Below are density of states near the Fermi level and maximum atomic spin moment of 13 films with (010) faces, calculated with r2SCAN using the unnamed code. The structures used here had earlier been relaxed with PBEsol.

| crystal | crystal structure | film | DOS within 0.2 eV of the Fermi level (states/eV per atom) | max. spin moment of an atom (μB) |
|---|---|---|---|---|
| MnFeCo(010) | – | 8 Å, Mn at the surface | 0.71 | 3.490 |
| Mn2Fe3Ni5B10(010) | – | 7 Å, Mn at the surface | 0.43 | 3.089 |
| Fe2CoNi3B3(010) | – | 8 Å, Co at the surface | 0.48 | 2.454 |
| GdY5(010) | Amm2 | 3.6 Å | 1.18 | 7.688 |
| Al6CoNiRu4(010) | Cmmm | 18.5 Å | 0.47 | 0.926 |
| CoNiB(010) | Ima2 | 9.8 Å | 0.60 | 1.650 |
| TaCrN2(010) | Cm | 6.2 Å | 0.48 | 2.086 |
| Ti3CrCN3(010) | Cm | 7.5 Å | 0.37 | 1.982 |
| FeCoNi(010) | – | 9 Å, Fe at the surface | 0.89 | 3.062 |
| Mn2Fe2Co(010) | Cm | 3.6 Å | 0.64 | 3.779 |
| Y2Mn2AlSb(010) | Amm2 | 7.9 Å | 0.67 | 3.684 |
| Fe2Ni3PdB3(010) | – | 8 Å, Pd at the surface | 0.51 | 2.276 |
| MnFeP2(010) | Pmn2_1 | 15.5 Å | 0.55 | 2.762 |

At the top of the range in maximum atomic spin moment stands GdY5(010) with 7.688 μB. At the bottom stands Al6CoNiRu4(010) with 0.926 μB. As a rule, the entries with a larger maximum atomic spin moment are also those with a higher density of states near the Fermi level. Compare Mn2Fe3Ni5B10(010) with CoNiB(010). Mn2Fe3Ni5B10(010) has the larger maximum atomic spin moment, 3.089 μB against 1.650 μB, and still its density of states near the Fermi level of 0.43 states/eV per atom is lower than the 0.60 states/eV per atom of CoNiB(010).